The table lists the minimum direct gaps of 7 crystals that contain zirconium, which we calculate with PBEsol in Elk 10.4.9. A relaxation with LDA provides the crystal structures used here. We take the mean atomic mass from the formula, so it does not depend on the calculations.

| crystal | structure | mean atomic mass (u) | minimum direct gap (eV) |
|---|---|---|---|
| ZrO2 | fluorite | 41.07 | 3.825 |
| ZrO2 | P4_2/nmc | 41.07 | 4.106 |
| ZrGeO3 | cubic perovskite | 42.37 | 1.806 |
| ZrSnO3 | cubic perovskite | 51.59 | 1.678 |
| BaZrO3 | cubic perovskite | 55.31 | 3.372 |
| Ba2ZrSnO6 | Fm-3m | 58.06 | 4.378 |
| PbZrO3 | cubic perovskite | 69.28 | 2.372 |

The minimum direct gap ranges from 1.678 eV for ZrSnO3 to 4.378 eV for Ba2ZrSnO6. Knowing the mean atomic mass of a crystal here says little about its minimum direct gap.